The table below gives the density and volume per atom of 8 crystals of space group F-43m, which I calculated with r2SCAN in the unnamed plane-wave code.

```
crystal	density (g/cm³)	volume per atom (Å³)
In5AgSe8	5.87	26.6
MoTeS	6.22	22.7
Al5CuSe8	4.71	20.9
NaLuRhSb	9.27	18.9
TaNb5	9.59	18.6
Fe2PtPb	13.35	16.0
ZrMnIrSi	10.63	14.3
InCu4Ag	9.37	14.1
```

As a rule, a higher density goes with a smaller volume per atom here, with some exceptions. Fe2PtPb goes against this. Its density is higher than that of InCu4Ag (13.35 g/cm³ against 9.37 g/cm³), yet its volume per atom is larger (16.0 Å³ against 14.1 Å³).

I attribute the higher density of Fe2PtPb to its heavier atoms: the mean atomic mass is 128 u for Fe2PtPb and 79 u for InCu4Ag. Density is the mean atomic mass over the volume per atom, so this difference outweighs the larger volume per atom of Fe2PtPb. In5AgSe8 has the largest volume per atom in the table, at 26.6 Å³, and InCu4Ag the smallest, at 14.1 Å³.